The longitudinal speed of sound and volume per atom of 13 crystals that contain gallium fill the table below. None of these numbers is measured. The unnamed code computes them all with r2SCAN.

```
crystal               longitudinal speed of sound (km/s)  volume per atom (Å³)
AlGaBi2 (P3m1)                                       3.4                 32.17
MgGa2Te2Se2 (C2)                                     3.5                 29.11
MgGa2TeSe3 (P1)                                      3.7                 27.37
Ga2SbAs (Pmc2_1)                                     4.6                 25.68
GaInAsP (I2_12_12_1)                                 5.0                 24.10
Ga6Sb2AsP3 (C2)                                      5.2                 23.31
Ga2CuPSeS (C222_1)                                   5.3                 20.18
Lu6AlGaO12 (R-3)                                     5.6                 12.54
GaIn2N3 (P3m1)                                       6.0                 14.17
Al2GaInP4 (Pm)                                       6.5                 21.69
GaCuO2 (P6_3/mmc)                                    6.5                 10.89
Al3GaCo4 (Im-3m)                                     7.2                 11.31
LaYGa2O6 (P4/mmm)                                    7.2                 11.29
```

Crystals with a larger volume per atom mostly have a lower longitudinal speed of sound. The trend does not hold for Al2GaInP4 and Lu6AlGaO12. The volume per atom of Al2GaInP4 (21.69 Å³) exceeds that of Lu6AlGaO12 (12.54 Å³), while the longitudinal speed of sound of Al2GaInP4 (6.5 km/s) is higher than the 5.6 km/s of Lu6AlGaO12. Split the table in two: 3 crystals contain oxygen and average a volume per atom of 11.57 Å³, and the remaining ones average 22.91 Å³. The volume per atom ranges from 10.89 Å³ for GaCuO2 up to 32.17 Å³ for AlGaBi2.